Point defects in crystals that contain oxygen: maximum gap near the Fermi level and maximum atomic spin moment

Here we collect 6 point defects in crystals that contain oxygen. For each one the table gives the maximum gap near the Fermi level and maximum atomic spin moment, calculated with LDA using CP2K 2026.2. The geometries come from an earlier relaxation with PBEsol.

```
crystal	crystal structure	defect	max. gap near the Fermi level (eV)	max. spin moment of an atom (μB)
ScInCu2O4	P-3m1	Cu-on-In antisite, −1% biaxial strain in the (0001) plane, cell of 32 atoms	0.82	0.00
ZrSiO4	F-43m	Al-doped, cell of 24 atoms	4.78	0.15
ScGa2InO6	P-3m1	Zn-doped, cell of 30 atoms	1.89	0.24
RbCdH2I3O	Cc	N-doped, cell of 32 atoms	1.17	0.77
CrClO	–	Cl vacancy, sheet, cell of 23 atoms	0.49	3.48
FePO3	R3m	Fe vacancy, cell of 39 atoms	0.36	3.91
```

The largest maximum atomic spin moment in the table belongs to the Fe vacancy in FePO3 (3.91 μB). The smallest maximum atomic spin moment belongs to the Cu-on-In antisite in ScInCu2O4 (0.00 μB). Crystals with a larger maximum gap near the Fermi level tend to have a smaller maximum atomic spin moment, though not in every case. An example that breaks the pattern: Zn-doped ScGa2InO6 (maximum gap near the Fermi level 1.89 eV, maximum atomic spin moment 0.24 μB) and the Cu-on-In antisite in ScInCu2O4 (maximum gap near the Fermi level 0.82 eV, maximum atomic spin moment 0.00 μB). Although the maximum gap near the Fermi level of Zn-doped ScGa2InO6 is larger, its maximum atomic spin moment is larger.